**Densities of crystals that contain hafnium**

GPAW 26.7.0 calculations with r2SCAN gave the densities of the 12 crystals that contain hafnium in the table. Unlike the other columns, the mean atomic mass is fixed by the formula alone.

```
crystal              density (g/cm³)  mean atomic mass (u)
Zr2HfSiO8 (Immm)                 6.3                 43.08
BaHfAl2O6 (P4/mmm)               7.4                 46.58
HfGeO4 (P-4m2)                   8.3                 52.52
HfSnO4 (P-4m2)                   8.9                 60.20
HfTiMo2Si4 (Pmm2)                7.0                 66.32
HfTiN (Cmmm)                     9.6                 80.12
ZrHf2C3 (P2/m)                  10.5                 80.71
HfC (zinc blende)                9.9                 95.25
Hf6CN5 (P-3m1)                  13.5                 96.08
HfNbRu2Mo4 (P4/mmm)             11.2                107.17
Hf2Cu (I4/mmm)                  12.5                140.18
HfW (P4/mmm)                    16.1                181.17
```

The highest density belongs to HfW, at 16.1 g/cm³, and the lowest density to Zr2HfSiO8, at 6.3 g/cm³. Crystals with a higher density tend to have a higher mean atomic mass.

An exception: HfGeO4 has a higher density than HfTiMo2Si4 (8.3 g/cm³ against 7.0 g/cm³), yet its mean atomic mass is lower (52.52 u against 66.32 u). Volume per atom: 15.623 Å³ for HfTiMo2Si4, 10.509 Å³ for HfGeO4. This difference is why HfTiMo2Si4 is the less dense crystal, although its atoms are heavier. Mean density: 7.7 g/cm³ for the 4 crystals that contain oxygen, 11.3 g/cm³ for the remaining ones.